### Computed band gap and energy above the bulk of sheets that contain tungsten

Listed below are 19 sheets that contain tungsten. For each, the band gap and energy above the bulk were calculated with PBE+D3(BJ), using GPAW.

```
crystal,form,band gap (eV),energy above the bulk (J/m²)
Cu2WS4,3 layers,1.48,0.434
WO2,single layer,1.45,0.480
W2Mo2Te3S5,2 layers,1.18,0.501
WMoSe3S,single layer,1.52,0.562
W2MoS6,2 layers,1.29,0.562
WMo2S6,3 layers,0.99,0.568
HfW2MoSe4S4,single layer,0.00,0.568
WMoTe3S,single layer,1.09,0.576
W2MoTeS5,2 layers,1.02,0.578
WMo2Se6,2 layers,1.15,0.582
W2TeSe3,single layer,1.46,0.588
ReWMo2S8,2 layers,0.00,0.590
ReWS4,2 layers,0.00,0.602
W4Se3S5,2 layers,1.17,0.608
TaW3S8,2 layers,0.00,0.615
NbWSe2S2,single layer,0.00,0.626
TiWMo2Te8,2 layers,0.00,0.706
WMoTe2S2,3 layers,0.00,0.842
WTeS,4 layers,0.00,0.871
```

As a rule, a larger band gap comes with a lower energy above the bulk. The trend is clear but not strict. Against the trend, the energy above the bulk of W4Se3S5 is higher than that of HfW2MoSe4S4, at 0.608 J/m² against 0.568 J/m². This holds although the band gap of W4Se3S5 is larger, at 1.17 eV against 0.00 eV. Likewise, W2TeSe3 runs against the tendency when compared with WMo2S6. Its band gap of 1.46 eV is larger than the 0.99 eV of WMo2S6. Its energy above the bulk of 0.588 J/m² is higher than the 0.568 J/m² of WMo2S6.